### Results for sheets that contain bromine: mean nearest-neighbour distance, band gap and layer spacing

The following table holds calculated mean nearest-neighbour distance, band gap and layer spacing for 12 sheets that contain bromine. The calculations used PBE+D3(BJ) and were run in VASP.

| crystal | form | mean nearest-neighbour distance (Å) | band gap (eV) | layer spacing (Å) |
|---|---|---|---|---|
| LaBr2 | 3 layers | 3.035 | 0.00 | 6.885 |
| MoAsBr | 2 layers | 2.577 | 0.00 | 6.581 |
| LaZrBr2 | 2 layers | 2.915 | 0.00 | 9.808 |
| PtBrCl | turned 180°, Br over Br | 2.562 | 0.00 | 5.290 |
| Cd2AsBr | turned 180°, Cd over Cd | 2.648 | 0.00 | 7.501 |
| TiPBr | 2 layers | 2.476 | 0.00 | 7.649 |
| Ti2BrN2F | 2 layers | 2.103 | 0.19 | 7.142 |
| GaCuBr4 | 2 layers | 2.543 | 0.35 | 6.137 |
| TiBrN | 2 layers | 2.200 | 0.60 | 8.290 |
| In2BrClO2 | 2 layers | 2.310 | 2.09 | 8.445 |
| Bi2BrClO2 | 2 layers | 2.590 | 2.41 | 7.834 |
| BiBr3 | 2 layers | 2.888 | 2.83 | 6.450 |

In this table, the band gap and the mean nearest-neighbour distance are not related in any clear way. Of the crystals in the table, LaBr2 has the largest mean nearest-neighbour distance, 3.035 Å, and Ti2BrN2F the smallest mean nearest-neighbour distance, 2.103 Å.